**Point defects in crystals that contain magnesium: maximum atomic spin moment and maximum gap near the Fermi level**

The data set covers 8 point defects in crystals that contain magnesium. Their maximum atomic spin moment and maximum gap near the Fermi level are computed values, from PBE calculations run in Quantum ESPRESSO 7.5.

```
crystal,crystal structure,defect,max. spin moment of an atom (μB),max. gap near the Fermi level (eV)
MgZn7O8,Pm,7.14% Cu,0.57,0.3
MgZn4O5,R-3m,"Zn vacancy (site 1 of 2), cell of 39 atoms",0.19,1.3
MgZn5S6,P3m1,"P-doped, cell of 36 atoms",0.29,1.7
MgZnGe2O6,R3,"Ge vacancy (site 1 of 2), cell of 39 atoms",0.47,2.3
MgZnW2O8,P2,"Ta-doped, cell of 24 atoms",0.11,3.1
Mg2ZnO3,Immm,"Zn vacancy, cell of 29 atoms",0.18,3.1
MgCdC2O6,R-3,"B-doped, cell of 40 atoms",0.14,3.3
CaMg2S3O12,P6_3/m,"Li-doped, cell of 36 atoms",0.05,5.7
```

Li-doped CaMg2S3O12 has the largest maximum gap near the Fermi level of all entries, at 5.7 eV. At the other end is MgZn7O8 with 7.14% Cu, with 0.3 eV. In most cases, the entries with a larger maximum atomic spin moment are those with a smaller maximum gap near the Fermi level. The Ge vacancy in MgZnGe2O6 and the Zn vacancy in MgZn4O5 go against this tendency. The maximum atomic spin moment of the Ge vacancy in MgZnGe2O6 is larger (0.47 μB compared with 0.19 μB), but its maximum gap near the Fermi level, at 2.3 eV, is larger than the 1.3 eV of the Zn vacancy in MgZn4O5.